### Crystals that contain fluorine compared by band gaps

Using Quantum ESPRESSO 7.5 and PBE+D3(BJ), I worked out the band gaps of 6 crystals that contain fluorine. The results are gathered in the table. The structures themselves come from an earlier relaxation with LDA. The mean atomic mass is not a result of the calculations. I read it off the formula.

```
crystal,structure,band gap (eV),mean atomic mass (u)
CsBiF6,R-3,3.12,57.0
Rb2In2Br3F3,R3m,2.32,69.7
CsRbIn2Br3F3,R3m,2.35,74.5
RbAgF3,cubic perovskite,0.00,50.1
CsSbF6,R-3,5.36,46.1
Cs2In2Br3F3,R3m,2.38,79.2
```

CsSbF6 has the largest band gap here (5.36 eV), while RbAgF3 sits at the other end with 0.00 eV. In this table I find no clear connection between the mean atomic mass and the band gap. On average, the band gap is 1.56 eV for the 3 crystals that contain rubidium and 3.62 eV for the rest. Calculations like these cannot tell us whether all of these crystals can actually be made, and some of them exist only on paper.